## Table of band gap, density, maximum zone-centre phonon frequency without LO shift and volume per atom, crystals that contain platinum

Calculations with PBEsol in ABINIT 10.8.3 gave band gap, density, maximum zone-centre phonon frequency without LO shift and volume per atom for 9 crystals that contain platinum. The results are listed below.

```
crystal	structure	band gap (eV)	density (g/cm³)	max. phonon at Γ, no LO shift (cm⁻¹)	volume per atom (Å³)
K2PtC2	P-3m1	0.86	4.22	1793.7	23.388
Rb2PtC2	P-3m1	1.04	5.04	1789.8	25.708
Cs2PtC2	P-3m1	1.13	5.73	1797.2	28.105
Al2Pt	antifluorite	0.00	8.07	300.1	17.078
ZrPtGe	half-Heusler	1.24	10.33	213.1	19.233
ScPt	CsCl type	0.00	11.53	169.4	17.289
HfPtGe	half-Heusler	1.16	13.02	185.3	18.969
ZrPt	CsCl type	0.00	13.05	126.8	18.210
HfPt	CsCl type	0.00	17.36	108.0	17.872
```

Crystals with a higher maximum zone-centre phonon frequency without LO shift mostly have a lower density. Cs2PtC2 and K2PtC2 break the trend. The maximum zone-centre phonon frequency without LO shift is higher for Cs2PtC2 (1797.2 cm⁻¹) than for K2PtC2 (1793.7 cm⁻¹). The density is higher for Cs2PtC2 (5.73 g/cm³) than for K2PtC2 (4.22 g/cm³). Going down the group, the maximum zone-centre phonon frequency without LO shift changes direction: K2PtC2 1793.7 cm⁻¹, Rb2PtC2 1789.8 cm⁻¹, Cs2PtC2 1797.2 cm⁻¹. Split the table by whether the crystals contain carbon. The 3 that do have a mean maximum zone-centre phonon frequency without LO shift of 1793.6 cm⁻¹. The others have a mean of 183.8 cm⁻¹. Cs2PtC2 has the highest maximum zone-centre phonon frequency without LO shift in the table, 1797.2 cm⁻¹. The lowest maximum zone-centre phonon frequency without LO shift belongs to HfPt, with 108.0 cm⁻¹.